Below are Young's modulus, bulk modulus, minimum optical phonon frequency and maximum zone-centre phonon frequency without LO shift for 13 crystals of space group Pmmm. These are calculated values, obtained with MACE-MPA-0 in MACE 0.3.16.

| crystal | Young's modulus (GPa) | bulk modulus (GPa) | min. optical phonon at Γ (cm⁻¹) | max. phonon at Γ, no LO shift (cm⁻¹) |
|---|---|---|---|---|
| KMgHBr2 | 43.4 | 27 | 66.7 | 1163.2 |
| Al7Cu4Ru | 132.5 | 106 | −80.2 | 434.0 |
| NiCuPd4Sn2 | 136.0 | 134 | 75.6 | 192.9 |
| Mn2PdPt | 138.0 | 168 | 104.3 | 235.6 |
| ZrNbSiGe | 147.3 | 139 | −60.8 | 269.3 |
| Ti4Al3Ga | 179.1 | 124 | 127.2 | 310.4 |
| Ta2SiGe | 185.3 | 205 | −81.0 | 312.4 |
| NbIr2WO8 | 200.6 | 223 | −140.5 | 634.0 |
| HfWSn2O8 | 200.7 | 186 | 65.4 | 677.8 |
| Fe3Ni5PdPt3 | 231.1 | 209 | 82.5 | 244.8 |
| MnPdPtRu | 248.0 | 199 | 105.5 | 193.1 |
| Mn3Al2Co3N2 | 262.3 | 185 | 102.5 | 576.1 |
| ScCrB4 | 487.5 | 245 | 243.9 | 952.1 |

ScCrB4 and KMgHBr2 mark the two ends of the Young's modulus range. The value is 487.5 GPa for ScCrB4 and 43.4 GPa for KMgHBr2. The Young's modulus and the bulk modulus tend to increase together in this table. Mn3Al2Co3N2 and NbIr2WO8 go against this tendency. Mn3Al2Co3N2 has the higher Young's modulus of the two (262.3 GPa against 200.6 GPa). Yet its bulk modulus is lower: 185 GPa against 223 GPa. Phonon frequencies are listed in the table. Any negative value denotes an imaginary frequency. This indicates that the structure is unstable in its present form.